This table gives calculated mean nearest-neighbour distance and density for 8 crystals of three elements. The calculations used MACE-MPA-0 and were run in MACE 0.3.16. Mean atomic masses were taken from the formulas rather than calculated.

| crystal | structure | mean nearest-neighbour distance (Å) | density (g/cm³) | mean atomic mass (u) |
|---|---|---|---|---|
| Ba2ZnBi2 | Ibam | 3.11 | 6.523 | 152 |
| GdTlHg | P6_3/mmc | 3.09 | 11.866 | 187 |
| Ga2InSb3 | R3 | 2.71 | 5.397 | 103 |
| SiGe7Sn2 | Cm | 2.48 | 5.126 | 77 |
| CoPtSi4 | P4/mmm | 2.36 | 6.968 | 61 |
| NaYO2 | I4_1/amd | 2.31 | 4.247 | 36 |
| HfTa3O8 | P4/mmm | 2.17 | 11.131 | 71 |
| Hf3TiO8 | Cmmm | 2.15 | 9.357 | 59 |

The mean nearest-neighbour distance is largest for Ba2ZnBi2 (3.11 Å) and smallest for Hf3TiO8 (2.15 Å). There is a clear tendency here. Where the mean atomic mass is higher, the mean nearest-neighbour distance is usually larger too. The tendency does not hold for GdTlHg and Ba2ZnBi2. With 187 u, GdTlHg has a higher mean atomic mass than Ba2ZnBi2 (152 u), while its mean nearest-neighbour distance, 3.09 Å, is smaller than that of Ba2ZnBi2 (3.11 Å).